Calculated band gaps of crystals that contain arsenic

For 10 crystals that contain arsenic, the band gaps were calculated with PBE+D3, using Quantum ESPRESSO. The results are gathered in the table below. Before these calculations, the structures had been relaxed with another method, PBEsol. The mean atomic mass in the table is not a result of the calculations. It follows directly from the formula.

```
crystal        structure  mean atomic mass (u)  band gap (eV)
AlAs         zinc blende                  51.0          1.452
Ga3InAsP3           P3m1                  61.5          0.769
Al3In4As4P3          R3m                  66.6          0.497
Ga4SbAsP2            I-4                  67.2          0.761
In5As2P3             R3m                  81.7          0.147
NaSn2As2            R-3m                  82.1          0.000
AlTlAsP             P3m1                  84.3          0.000
InAs         zinc blende                  94.9          0.000
K3Na3Au6As4           Cm                 104.2          0.324
Ga2BiAs             P3m1                 105.8          0.000
```

If we compare the mean atomic mass with the band gap, we see a general tendency for a higher mean atomic mass to come with a smaller band gap. An exception is K3Na3Au6As4. Its mean atomic mass (104.2 u) is higher than that of NaSn2As2 (82.1 u), while its band gap (0.324 eV) is larger than that of NaSn2As2 (0.000 eV).

Calculations with PBE+D3 usually give band gaps that are smaller than measured.